The table holds the mean nearest-neighbour distance, surface energy, density of states near the Fermi level and work function of 8 films with (100) faces. All values are my own calculations with PBEsol, run in GPAW.

| crystal | crystal structure | film | mean nearest-neighbour distance (Å) | surface energy (J/m²) | DOS within 0.2 eV of the Fermi level (states/eV per atom) | work function (eV) |
|---|---|---|---|---|---|---|
| NbWO4(100) | P-42_1m | 7.4 Å | 1.9327 | 1.362 | 0.16 | 4.86 |
| NaAlSi(100) | P4/nmm | 10.3 Å | 2.7082 | 0.714 | 0.18 | 3.62 |
| AlCu3(100) | Pmmn | 6.3 Å | 2.5561 | 1.550 | 0.43 | 4.84 |
| Tl2SnPbTe4(100) | C2/m | 22.2 Å | 3.0798 | 0.305 | 0.60 | 4.23 |
| NiPtSiGe(100) | Pmn2_1 | 3.6 Å | 2.3660 | 1.407 | 0.60 | 4.87 |
| LaRu2Si2(100) | I4/mmm | 6.3 Å | 2.5232 | 2.183 | 0.67 | 4.15 |
| Fe3Co2Ni(100) | Cmmm | 3.8 Å | 2.3834 | 2.557 | 0.89 | 4.88 |
| CuPd3(100) | I4/mmm | 3.8 Å | 2.5914 | 1.918 | 1.68 | 5.15 |

Where the surface energy is higher, the density of states near the Fermi level tends to be higher too, with some exceptions. An exception I find is NbWO4(100), whose surface energy (1.362 J/m²) is higher than that of Tl2SnPbTe4(100) (0.305 J/m²) while its density of states near the Fermi level (0.16 states/eV per atom) is lower than that of Tl2SnPbTe4(100) (0.60 states/eV per atom). CuPd3(100) has the highest density of states near the Fermi level in the table, 1.68 states/eV per atom, and NbWO4(100) the lowest, 0.16 states/eV per atom.